# Table of band gap and surface energy for films with (11-20) faces

The table lists band gap and surface energy for 15 films with (11-20) faces, all calculated with PBEsol in the unnamed code.

| crystal | crystal structure | film | band gap (eV) | surface energy (J/m²) |
|---|---|---|---|---|
| HfTaC2(11-20) | R-3m | 6.4 Å | 0.000 | 3.779 |
| TiNbAl2Ru4(11-20) | R-3m | 10.7 Å | 0.000 | 2.692 |
| TiWC2(11-20) | P-6m2 | 3.6 Å | 0.000 | 2.269 |
| Y3AlN4(11-20) | R-3m | 6.7 Å | 1.125 | 1.860 |
| Fe3Ge2(11-20) | P-6m2 | 7.9 Å | 0.000 | 1.822 |
| TiAs(11-20) | P6_3/mmc | 5.4 Å | 0.000 | 1.647 |
| LaCoO3(11-20) | R-3c | 5.4 Å | 0.000 | 1.148 |
| SiGe6C(11-20) | P3m1 | 7.6 Å | 0.000 | 0.794 |
| Ga2BSbAs2(11-20) | P3m1 | 9.7 Å | 0.533 | 0.728 |
| Al2Sn(11-20) | P6_222 | 11.2 Å | 0.000 | 0.589 |
| Al2SbP(11-20) | P3m1 | 18.4 Å | 0.649 | 0.502 |
| BaSi2(11-20) | P6/mmm | 12.3 Å | 0.000 | 0.491 |
| NaBiS2(11-20) | R-3m | 8.1 Å | 1.800 | 0.453 |
| CdPbTe2(11-20) | R-3m | 11.2 Å | 0.000 | 0.403 |
| CoSe(11-20) | NiAs type | 7.1 Å | 0.000 | 0.268 |

For this set, band gap shows no obvious dependence on surface energy. Mean surface energy: 2.281 J/m² for the 3 crystals that contain carbon, 1.050 J/m² for all others. Looking down the surface energy column, the values run from 0.268 J/m² for CoSe(11-20) to 3.779 J/m² for HfTaC2(11-20).